This covers 17 crystals that contain sulfur. The Poisson's ratio, entropy at 298 K and Debye temperature in the table were all obtained from PET-OMAD-S calculations in UPET 0.3.1.

| crystal | structure | Poisson's ratio | entropy at 298 K (J/(K·mol of atoms)) | elastic Debye temperature (K) |
|---|---|---|---|---|
| MgS | wurtzite | 0.373 | 26.79 | 323.8 |
| Cd4Te3S | P-43m | 0.369 | 45.44 | 157.2 |
| Cd4Te3S | Cm | 0.359 | 45.53 | 163.5 |
| MgS | zinc blende | 0.357 | 26.25 | 346.1 |
| Y4SeS3 | Pm-3m | 0.331 | 31.18 | 315.1 |
| Zn2CdS3 | I-4m2 | 0.329 | 31.75 | 296.8 |
| Zn4S3O | P-43m | 0.329 | 28.05 | 356.1 |
| Ba2TeS | P4/mmm | 0.273 | 47.99 | 200.5 |
| NiAsS | P2_13 | 0.270 | 26.69 | 436.2 |
| RbLaS2 | R-3m | 0.267 | 40.44 | 226.3 |
| ZrSnS4 | I-4 | 0.265 | 35.95 | 148.8 |
| Ga2HgS4 | I-4 | 0.260 | 32.51 | 247.9 |
| Ca3PbS4 | Pm-3m | 0.253 | 32.81 | 338.5 |
| Na3ScIn2S6 | C2/m | 0.250 | 31.54 | 347.6 |
| BaCa3S4 | Pm-3m | 0.243 | 33.62 | 368.9 |
| Ca4Se3S | Pm-3m | 0.230 | 33.69 | 349.0 |
| Li4SeS | P4/mmm | 0.202 | 22.86 | 446.5 |

The highest Debye temperature here belongs to Li4SeS, at 446.5 K. The lowest Debye temperature belongs to ZrSnS4, at 148.8 K. Crystals with a higher entropy at 298 K mostly have a lower Debye temperature, though not in every case. BaCa3S4 and MgS (wurtzite) go against it. The entropy at 298 K of BaCa3S4 is higher than that of MgS (wurtzite) (33.62 J/(K·mol of atoms) and 26.79 J/(K·mol of atoms)), but the Debye temperature of BaCa3S4 is higher: 368.9 K compared with 323.8 K. Ca4Se3S and Y4SeS3 are another exception: Ca4Se3S has the higher entropy at 298 K (33.69 J/(K·mol of atoms) against 31.18 J/(K·mol of atoms)), but its Debye temperature is higher (349.0 K against 315.1 K). Split the table by whether the crystals contain tellurium: the 3 that do average 173.7 K in Debye temperature, the others 324.8 K.